The Young's modulus, minimum optical phonon frequency and bulk modulus given here for 13 crystals that contain gold were obtained by calculation, using PET-OMat-S as implemented in UPET.

```
crystal	structure	Young's modulus (GPa)	min. optical phonon at Γ (cm⁻¹)	bulk modulus (GPa)
InAgAu	half-Heusler	1.8	95.8	61.78
AgAu2Sb	P-6m2	31.1	69.3	84.45
AuRhPb4	I422	43.0	33.4	61.35
YMgAuPb	F-43m	46.5	56.4	66.43
Mg6AgAu	P4/mmm	54.5	55.0	48.72
InCuAu2	Pmmm	55.1	33.4	104.01
CuAgAu2Sn2	Cmcm	55.4	23.0	85.49
ScHfGaAu	F-43m	58.0	53.3	105.79
LaNbCoAu	Amm2	67.9	69.4	102.45
AuPd5Sn2	Amm2	86.9	42.4	138.14
Mn2CoAuSb2	R3m	96.6	67.1	95.50
V2FeAuO7	C2	97.8	84.3	75.10
ScGaAu	P6_3mc	105.1	66.0	94.65
```

The minimum optical phonon frequency does not follow the bulk modulus in any clear way here.